The following table covers 6 crystals of space group Cmm2 that contain oxygen and gives their lattice parameter c, lattice parameter b, formation energy and volume per atom as calculated with LDA in Quantum ESPRESSO.

```
crystal,c (Å),b (Å),formation energy (eV/atom),volume per atom (Å³)
HfTa2NbO8,6.05,6.7953,-3.19,11.53
TiTa2NbO8,5.91,6.7241,-3.13,11.02
Ta2NbMoO8,5.67,6.8863,-2.82,11.18
Ta2NbRuO8,5.78,6.7810,-2.73,11.06
TaNbMo2O8,5.62,6.8799,-2.64,11.05
NbIrRu2O8,6.04,6.5335,-1.75,10.53
```

A higher formation energy usually goes with a smaller volume per atom in this set. The trend fails for Ta2NbRuO8 against TiTa2NbO8: Ta2NbRuO8 leads in formation energy (-2.73 eV/atom against -3.13 eV/atom), but its volume per atom is larger (11.06 Å³ against 11.02 Å³). NbIrRu2O8 has the highest formation energy in the table, at -1.75 eV/atom, and HfTa2NbO8 the lowest, at -3.19 eV/atom.

The densities here are likely slightly high, because LDA usually gives volumes slightly smaller than measured ones.